For 9 crystals that contain cobalt, the table gives net spin moment per atom, density of states near the Fermi level and degree of spin polarisation near the Fermi level. The values come from LDA calculations run in FLEUR. Before these calculations, all structures had been relaxed with PBE.

```json
[
  {"crystal": "Fe2CoPd", "structure": "P4/mmm", "net moment per atom (μB)": 1.9, "DOS within 0.2 eV of the Fermi level (states/eV per atom)": 0.833, "degree of spin polarisation (%)": 60.3},
  {"crystal": "MnCoNiPd", "structure": "Pmmm", "net moment per atom (μB)": 1.4, "DOS within 0.2 eV of the Fermi level (states/eV per atom)": 1.405, "degree of spin polarisation (%)": 13.5},
  {"crystal": "Ga2Fe3Co3Rh2", "structure": "P4mm", "net moment per atom (μB)": 1.4, "DOS within 0.2 eV of the Fermi level (states/eV per atom)": 0.654, "degree of spin polarisation (%)": 46.1},
  {"crystal": "Co2PdPt", "structure": "Cmmm", "net moment per atom (μB)": 1.1, "DOS within 0.2 eV of the Fermi level (states/eV per atom)": 1.282, "degree of spin polarisation (%)": 68.6},
  {"crystal": "Co2PtRh", "structure": "Cmmm", "net moment per atom (μB)": 1.1, "DOS within 0.2 eV of the Fermi level (states/eV per atom)": 1.557, "degree of spin polarisation (%)": 22.9},
  {"crystal": "Co2Ru", "structure": "C2/m", "net moment per atom (μB)": 0.7, "DOS within 0.2 eV of the Fermi level (states/eV per atom)": 1.645, "degree of spin polarisation (%)": 9.7},
  {"crystal": "AlCoAg", "structure": "P3m1", "net moment per atom (μB)": 0.3, "DOS within 0.2 eV of the Fermi level (states/eV per atom)": 0.832, "degree of spin polarisation (%)": 41.2},
  {"crystal": "CoNi2Cu4Pt", "structure": "P4mm", "net moment per atom (μB)": 0.3, "DOS within 0.2 eV of the Fermi level (states/eV per atom)": 1.074, "degree of spin polarisation (%)": 60.7},
  {"crystal": "Al2CoPt", "structure": "P4/mmm", "net moment per atom (μB)": 0.1, "DOS within 0.2 eV of the Fermi level (states/eV per atom)": 0.533, "degree of spin polarisation (%)": 2.7}
]
```

Across these crystals, knowing the density of states near the Fermi level says little about the net spin moment per atom. Close in density of states near the Fermi level, at 0.833 states/eV per atom and 0.832 states/eV per atom, the crystals Fe2CoPd and AlCoAg are far apart in net spin moment per atom, at 1.9 μB and 0.3 μB. Density of states near the Fermi level ranges from 0.533 states/eV per atom for Al2CoPt up to 1.645 states/eV per atom for Co2Ru.